Here we give the formation energy and band gap for 7 crystals that contain oxygen. These are calculated values, obtained with r2SCAN in VASP 6.6.1. The mean atomic mass column needs no calculation, since it is fixed by the formula of each crystal.

| crystal | structure | mean atomic mass (u) | formation energy (eV/atom) | band gap (eV) |
|---|---|---|---|---|
| Sr2CdWO6 | Pmmn | 57 | −2.58 | 3.4 |
| Ta2Al3N3O4 | I-4m2 | 46 | −1.56 | 0.0 |
| YScNb2O8 | P2 | 37 | −3.44 | 4.0 |
| Ca2SO | P4/mmm | 32 | −2.56 | 2.8 |
| Al2SiO5 | C2/c | 20 | −3.18 | 6.9 |
| CoAgO2 | R-3m | 50 | −0.91 | 0.7 |
| LaBiTe2O | P4/nmm | 124 | −1.75 | 0.7 |

Of all the crystals in the table, CoAgO2 has the highest formation energy (−0.91 eV/atom) and YScNb2O8 has the lowest formation energy (−3.44 eV/atom). Where the band gap is larger, the formation energy is usually lower. Compare Al2SiO5 and YScNb2O8. The band gap of Al2SiO5 (6.9 eV) is larger than that of YScNb2O8 (4.0 eV), but the formation energy of Al2SiO5 (−3.18 eV/atom) is higher than that of YScNb2O8 (−3.44 eV/atom).